The table lists the calculated gap between filled and empty levels, defect formation energy and maximum shift of a host atom of 8 point defects in crystals that contain magnesium. All values were obtained with PBEsol in the unnamed plane-wave code.

```
crystal       crystal structure                                               defect  gap between filled and empty levels (eV)  defect formation energy (eV)  max. shift of a host atom (Å)
MgSn2Pb2Se5                Imm2    Se-on-Pb antisite (site 2 of 2), cell of 30 atoms                                      0.00                         1.955                            0.3
MgZn5Te3Se3                P3m1                     H interstitial, cell of 37 atoms                                      0.00                         0.961                            0.5
Mg2AlInP2O10               P2_1                    Li interstitial, cell of 33 atoms                                      0.00                        −0.280                            0.7
MgZn3F8                    Immm            F vacancy (site 2 of 3), cell of 35 atoms                                      0.00                         5.346                            0.1
MgZn6Te2Se5                 R3m          Te vacancy (next to 4 Zn), cell of 41 atoms                                      0.19                         2.661                            0.7
MgPbTeSe                    R3m                  Te-on-Mg antisite, cell of 28 atoms                                      0.35                         2.985                            0.6
MgZn7O8                    P3m1            O vacancy (site 7 of 8), cell of 47 atoms                                      1.07                         3.770                            0.3
MgZnO2                      R3m  O vacancy (next to 1 Mg and 3 Zn), cell of 27 atoms                                      2.08                         4.288                            0.2
```

The mean maximum shift of a host atom is 0.6 Å among the 3 crystals that contain tellurium and 0.3 Å among the others. In most cases, a larger maximum shift of a host atom goes with a lower defect formation energy.

The Te vacancy in MgZn6Te2Se5 and the H interstitial in MgZn5Te3Se3 depart from this tendency. The maximum shift of a host atom of the Te vacancy in MgZn6Te2Se5 is larger (0.7 Å against 0.5 Å), but its defect formation energy is higher (2.661 eV against 0.961 eV). The Te-on-Mg antisite in MgPbTeSe and the Se-on-Pb antisite in MgSn2Pb2Se5 form another exception. Of the two, the Te-on-Mg antisite in MgPbTeSe has the larger maximum shift of a host atom, 0.6 Å against 0.3 Å, but its defect formation energy of 2.985 eV is higher than the 1.955 eV of the Se-on-Pb antisite in MgSn2Pb2Se5. The energies listed are for neutral defects, taking the pure elements as the source and sink of atoms.